### Films that contain gallium, band gap, electron affinity and surface energy from calculation

For 10 films that contain gallium, band gap, electron affinity and surface energy were computed at the r2SCAN+D3(BJ)-ATM level using the unnamed plane-wave code and are summarized in the table.

| crystal | crystal structure | film | band gap (eV) | electron affinity (eV) | surface energy (J/m²) |
|---|---|---|---|---|---|
| Ga2InAs3(100) | Imm2 | 4.1 Å | 1.878 | 3.51 | 0.6 |
| AlGaCu2O4(11-20) | P-3m1 | 4.4 Å | 1.130 | 3.51 | 1.6 |
| AlGa2As3(100) | Imm2 | 4.0 Å | 1.996 | 3.60 | 0.7 |
| GaCuO2(10-10) | P6_3/mmc | 13.1 Å | 1.004 | 4.02 | 1.1 |
| NbGaO4(001) | P2/c | 9.9 Å | 3.058 | 4.17 | 1.6 |
| Al2GaInN4(100) | I-4 | 9.1 Å | 0.716 | 4.33 | 3.0 |
| GaCuS2(100) | Pmn2_1 | 5.7 Å | 1.120 | 4.34 | 0.6 |
| AlGa3As2P2(010) | Cm | 5.9 Å | 0.621 | 4.90 | 1.0 |
| Ga2O3(010) | Pbcn | 5.0 Å | 1.811 | 4.96 | 1.8 |
| GaInF6(11-20) | R-3 | 5.2 Å | 4.668 | 5.54 | 0.9 |

The data give no consistent trend linking band gap to surface energy.